Computed band gap and ionisation energy of sheets that contain selenium

Let's start with the table. It holds the band gap and ionisation energy of 7 sheets that contain selenium, all computed with vdW-DF-C09 in SIESTA 5.4.2. Before any of this, the structures had already been relaxed with PBE+D3(BJ).

```
crystal          form  band gap (eV)  ionisation energy (eV)
MoSe2        2 layers          1.135                     5.1
GaInSe2      2 layers          1.052                     5.8
Ga2SeS       4 layers          1.451                     5.5
HfSnSe4  single layer          0.624                     5.9
In2SeS       2 layers          1.246                     5.8
Mo2SeS3  single layer          1.719                     5.9
WMoSe4   single layer          1.601                     5.4
```

If you look for a relation between the band gap and the ionisation energy here, you won't find a clear one.